## Crystals with the spinel structure: band gap, lattice parameter a and maximum atomic spin moment

What follows is a table of 13 crystals with the spinel structure. The band gap, lattice parameter a and maximum atomic spin moment given for each were calculated in GPAW with PBEsol.

| crystal | band gap (eV) | a (Å) | max. spin moment of an atom (μB) |
|---|---|---|---|
| CaMn2Se4 | 0.00 | 11.0600 | 3.687 |
| CaTi2S4 | 0.00 | 10.5957 | 0.623 |
| Cu2SnO4 | 0.00 | 8.5859 | 0.623 |
| CrRh2O4 | 0.00 | 8.5065 | 2.644 |
| V2MnO4 | 0.00 | 8.3985 | 4.003 |
| VCr2O4 | 0.00 | 8.3691 | 2.868 |
| MgCr2O4 | 0.77 | 8.3400 | 2.716 |
| Cr2CoO4 | 0.00 | 8.3047 | 2.735 |
| Fe2SiO4 | 0.00 | 8.1854 | 3.509 |
| ZnNi2O4 | 0.00 | 8.1598 | 0.774 |
| Co2SiO4 | 0.00 | 8.0816 | 2.560 |
| FeCo2O4 | 0.00 | 8.0586 | 3.284 |
| Fe2CoO4 | 0.00 | 8.0465 | 2.142 |

Between the lattice parameter a and the maximum atomic spin moment no clear relation can be seen in this table. For ZnNi2O4 the lattice parameter a is 8.1598 Å, for Fe2CoO4 it is 8.0465 Å, hardly different. The maximum atomic spin moment of the two, 0.774 μB and 2.142 μB, differs clearly.